# Point defects in crystals that contain lead compared by gap between filled and empty levels and defect formation energy

For 6 point defects in crystals that contain lead, we calculated the gap between filled and empty levels and defect formation energy with r2SCAN in GPAW, and the results are listed in the table.

| crystal | crystal structure | defect | gap between filled and empty levels (eV) | defect formation energy (eV) |
|---|---|---|---|---|
| Pb6SeS5 | P2/m | Se-on-S antisite (site 3 of 3), cell of 24 atoms | 0.589 | 0.032 |
| Pb3TeSe2 | P2/m | Pb vacancy (site 4 of 4), cell of 23 atoms | 0.000 | 2.323 |
| Pb2TeSe | Cm | Pb vacancy (site 6 of 6), cell of 23 atoms | 0.000 | 2.268 |
| HgPbS2 | R3m | Hg vacancy, cell of 27 atoms | 0.000 | 2.293 |
| Au2Pb | cubic Laves | Au vacancy, cell of 23 atoms | 0.000 | 0.561 |
| Pb2SeS | P4/mmm | Se vacancy, cell of 31 atoms | 0.000 | 2.400 |

The defect formation energy runs from 0.032 eV for the Se-on-S antisite in Pb6SeS5 up to 2.400 eV for the Se vacancy in Pb2SeS. Here defect formation energy and gap between filled and empty levels tend to go in opposite directions: where the defect formation energy is higher, the gap between filled and empty levels is mostly smaller. All defects here are neutral. Their energies refer to atoms exchanged with the pure elements.